For 9 crystals of space group P6_3mc, the table gives the band gaps that PBE calculations in VASP 6.6.1 yield. A relaxation with PBEsol precedes these calculations and supplies the structures. The formula alone fixes the mean atomic mass, so this column does not depend on the calculations.

| crystal | band gap (eV) | mean atomic mass (u) |
|---|---|---|
| HgS | 0.0 | 116.33 |
| HfSiO4 | 4.8 | 45.10 |
| WSiC2 | 0.0 | 58.99 |
| TiSiC2 | 1.0 | 24.99 |
| ZnS | 2.3 | 48.72 |
| LiAlPI | 0.0 | 47.95 |
| CdS | 1.2 | 72.23 |
| MgTe | 2.5 | 75.95 |
| Si2GeC | 0.0 | 35.20 |

We find no clear pattern between the mean atomic mass and the band gap in these crystals. When one element moves down its group and the rest stays the same, the band gap decreases each time: ZnS 2.3 eV, CdS 1.2 eV, HgS 0.0 eV.